Using SevenNet and SevenNet-0, the density, transverse speed of sound, Poisson's ratio and shear modulus were calculated for 11 crystals that contain gallium. The results are tabulated below.

```
crystal	density (g/cm³)	transverse speed of sound (km/s)	Poisson's ratio	shear modulus (GPa)
Al3GaH12 (R-3m)	1.4	3.8	0.189	20
LiGaSeS (I2_12_12_1)	3.5	2.2	0.288	17
Al3GaSb2As2 (Pm)	4.3	2.2	0.322	21
Ga2Se2S (Cm)	4.4	1.8	0.241	15
AlGaBAs3 (P3m1)	4.6	2.7	0.303	32
Ga5InAs5P (P1)	5.0	2.3	0.309	26
ScAlGaInSe6 (Cm)	5.0	1.5	0.353	11
Ga3SbAs2 (P3m1)	5.2	1.9	0.324	19
NbGaO4 (P2/c)	5.7	3.4	0.339	64
AlGaIn2O6 (P-6m2)	6.0	3.4	0.322	70
Zr2GaC (P6_3/mmc)	6.3	2.6	0.344	42
```

Taken as a whole, the entries with a higher Poisson's ratio also show a higher density in most cases. One departure concerns ScAlGaInSe6 and AlGaIn2O6. The Poisson's ratio is 0.353 for ScAlGaInSe6 and 0.322 for AlGaIn2O6, while the density is 5.0 g/cm³ and 6.0 g/cm³ respectively, so the density of ScAlGaInSe6 is lower despite the higher Poisson's ratio. The highest density in the table belongs to Zr2GaC (6.3 g/cm³), and the lowest to Al3GaH12 (1.4 g/cm³).